**Crystals that contain carbon and their mean nearest-neighbour distance and density**

We report the mean nearest-neighbour distance and density of 9 crystals that contain carbon. The values were obtained from r2SCAN+rVV10 calculations in the unnamed code.

```
crystal                mean nearest-neighbour distance (Å)  density (g/cm³)
Hf2Nb2CN3 (P4mm)                                      2.18           10.949
Si4Ge3C (P-43m)                                       2.15            3.970
Zr2TaSiC4 (P3m1)                                      2.04            6.414
Si3GeSnC3 (P3m1)                                      1.99            4.628
Si3Ge2SnC6 (P-62m)                                    1.84            3.720
KCSN (Pbcm)                                           1.73            1.999
MgC2 (rutile)                                         1.55            2.116
Te3H8C16 (P2_12_12_1)                                 1.28            2.677
ZnH6C2 (P2_1/c)                                       1.19            1.915
```

The mean nearest-neighbour distance mostly increases with the density, so a higher density usually means a larger mean nearest-neighbour distance. A departure from this pattern appears for Te3H8C16 and KCSN. The density is higher for Te3H8C16 (2.677 g/cm³) than for KCSN (1.999 g/cm³), yet the mean nearest-neighbour distance is smaller for Te3H8C16 (1.28 Å) than for KCSN (1.73 Å).